I ran SCAN calculations in GPAW for 9 crystals that contain tellurium. The table gives their band gaps. The structures were not relaxed with the method used here. That step was done with LDA. The mean atomic mass column comes straight from the formula, not from any calculation.

| crystal | band gap (eV) | mean atomic mass (u) |
|---|---|---|
| YInAg2Te4 (I-4) | 1.4 | 116 |
| Zn4TeSe2S (Amm2) | 1.1 | 72 |
| Cd2TeSe (P-4m2) | 0.9 | 108 |
| Cd3Te2Se (P3m1) | 0.7 | 112 |
| Cd2TeSe (P3m1) | 0.6 | 108 |
| AgInTe2 (I-42d) | 0.4 | 119 |
| HgTe (wurtzite) | 0.0 | 164 |
| TlTe (I4/mcm) | 0.0 | 166 |
| Hg4TeSe2S (Amm2) | 0.0 | 140 |

Band gap and mean atomic mass mostly move in opposite directions. Where the band gap is larger, the mean atomic mass is usually lower. YInAg2Te4 is one case that doesn't fit. Its band gap of 1.4 eV is larger than the 0.6 eV of Cd2TeSe (P3m1). Its mean atomic mass of 116 u is higher than the 108 u of Cd2TeSe (P3m1).